The table below lists the maximum gap near the Fermi level and distance to the site's neighbours of 7 point defects in crystals that contain tin. All values were calculated with PBEsol in VASP.

```
crystal    crystal structure                      defect  max. gap near the Fermi level (eV)  mean distance to neighbours (Å)
TiSn3S8                 R-3m   N-doped, cell of 24 atoms                                 0.4                             2.04
ZrSn3O8                 Immm  Si-doped, cell of 24 atoms                                 1.7                             1.87
TiSn4S10                   –               10% Cl, sheet                                 0.7                             2.65
MgCdSn2O6                 R3  Tl-doped, cell of 40 atoms                                 1.3                             2.39
TiSnPb2O6                R3m  Bi-doped, cell of 30 atoms                                 2.5                             2.25
Si7SnC8                  R3m                     4.17% N                                 1.0                             2.02
ZnCdSnO4                Imma  Sb-doped, cell of 28 atoms                                 0.2                             2.07
```

The distance to the site's neighbours does not follow the maximum gap near the Fermi level in any obvious way here. The maximum gap near the Fermi level is largest for Bi-doped TiSnPb2O6 (2.5 eV) and smallest for Sb-doped ZnCdSnO4 (0.2 eV). Averaged over the 4 crystals that contain oxygen, the maximum gap near the Fermi level is 1.4 eV. For the others, the mean is 0.7 eV.